**Values of density, volume per atom and formation energy in crystals of space group Cm that contain indium**

The table lists the density, volume per atom and formation energy of 12 crystals of space group Cm that contain indium, calculated with PBE in VASP 6.6.1. The column for mean atomic mass is derived from the formula alone.

```
crystal        density (g/cm³)  mean atomic mass (u)  volume per atom (Å³)  formation energy (eV/atom)
In2B2PN3                 5.406                 40.53                12.450                       0.070
Mg10AlIn3                3.180                 43.89                22.919                      -0.056
In5SbAs4                 5.349                 99.55                30.906                      -0.209
Ga3In2Sb2As3             5.278                 90.71                28.537                      -0.221
GaInAs2                  5.204                 83.60                26.675                      -0.269
Ga2InAs3                 5.160                 79.84                25.692                      -0.280
Al2Ga3InAs2N4            5.277                 48.65                15.310                      -0.312
Al2In4As3P3              4.441                 69.24                25.892                      -0.313
Al2Ga5InP8               3.691                 47.82                21.515                      -0.429
In3Cu5O4                 6.069                 60.52                16.558                      -0.457
AlGa2InSe6               4.815                 75.51                26.039                      -0.563
Ba3InCdSb4               5.691                125.14                36.514                      -0.748
```

- Crystals with a larger volume per atom tend to have a higher mean atomic mass as well.
- Compare Mg10AlIn3 and Al2Ga3InAs2N4: volume per atom 22.919 Å³ and 15.310 Å³, mean atomic mass 43.89 u and 48.65 u. Despite the larger volume per atom, Mg10AlIn3 has the lower mean atomic mass.
- The largest volume per atom belongs to Ba3InCdSb4 and the smallest volume per atom to In2B2PN3.
- Crystals that contain antimony, 3 in total, average 31.986 Å³ in volume per atom. The remaining crystals average 21.450 Å³.

With PBE, calculated volumes usually exceed measured ones a little. Densities are correspondingly a little low.